Distance to the site's neighbours and substitution energy across point defects in crystals that contain lithium

The table lists distance to the site's neighbours and substitution energy for 16 point defects in crystals that contain lithium, calculated with SevenNet-l3i5 in SevenNet.

```
crystal	crystal structure	defect	mean distance to neighbours (Å)	substitution energy (eV)
LiH	rock salt	Mn-doped, cell of 54 atoms	1.6447	1.006
Li3PO4	Pmn2_1	N-doped, cell of 32 atoms	1.6596	5.501
LiPtF6	R-3	Ge-doped, cell of 32 atoms	1.8332	-4.755
Li4RhH4	I4/m	N-doped, cell of 36 atoms	1.9339	0.472
LiAsO3	R-3	F-doped, cell of 40 atoms	2.1022	-0.736
LiNbO2	P6_3/mmc	Mg-doped, cell of 32 atoms	2.1135	-0.157
LiFeP	P4/nmm	As-doped, cell of 24 atoms	2.3286	0.720
Li2Si	R-3m	In-doped, cell of 24 atoms	2.5520	0.475
Li2InNi	F-43m	Au-doped, cell of 32 atoms	2.7080	-0.536
Li3Au	Fm-3m	Ag-doped, cell of 32 atoms	2.7518	0.970
LiGa2Pd	Heusler	Au-doped, cell of 32 atoms	2.7521	0.896
LiPd7	Fm-3m	Ga-doped, cell of 32 atoms	2.7557	-0.813
Li2PtSb	F-43m	Pb-doped, cell of 32 atoms	2.8473	0.672
KLiTe	P4/nmm	Cd-doped, +1.5% biaxial strain in the (001) plane, cell of 24 atoms	2.9097	0.978
Li2AgSn	F-43m	Mg-doped, cell of 32 atoms	2.9423	0.054
Li	R-3m	Y-doped, cell of 48 atoms	3.2609	0.880
```

The substitution energy varies without clear regard to the distance to the site's neighbours. Of the crystals listed, Y-doped Li has the largest distance to the site's neighbours (3.2609 Å) and Mn-doped LiH the smallest distance to the site's neighbours (1.6447 Å).

All defects are neutral. Their energies refer to exchange of atoms with the pure elements.